Using MACE-MPA-0 as implemented in MACE, we computed the distance to the site's neighbours, change in volume per atom and substitution energy of 10 point defects in crystals that contain aluminium, and the table shows them side by side.

```
crystal    crystal structure                      defect  mean distance to neighbours (Å)  change in volume (%)  substitution energy (eV)
AlGa2As3                P3m1  Si-doped, cell of 24 atoms                             2.43                 -1.28                      0.81
TaAl3                 I4/mmm   W-doped, cell of 36 atoms                             2.78                 -0.74                      0.60
AlTlAsP                  R3m  Cd-doped, cell of 32 atoms                             2.57                 -0.39                     -0.37
Sc5AlN6                 P2/m   O-doped, cell of 24 atoms                             2.27                 -0.37                     -3.32
Al3BiSbAs               P3m1  Zn-doped, cell of 24 atoms                             2.59                  0.12                      0.24
AlN              zinc blende   C-doped, cell of 54 atoms                             1.91                  0.17                      3.55
Al2CoNi3                P4mm  Zn-doped, cell of 24 atoms                             2.50                  0.33                      1.07
Al3Ni                   Cmmm  Ge-doped, cell of 32 atoms                             2.73                  0.33                      0.46
AlGaInP3                Imm2  Si-doped, cell of 30 atoms                             2.48                  0.45                      1.50
Al4RhIr               I4/mmm  Li-doped, cell of 24 atoms                             2.62                  0.46                      2.40
```

There is no obvious trend linking distance to the site's neighbours to substitution energy among these crystals. Across the table, distances to the site's neighbours run from 1.91 Å for C-doped AlN to 2.78 Å for W-doped TaAl3.

These are neutral defects. Their energies are calculated for atoms exchanged with the pure elements.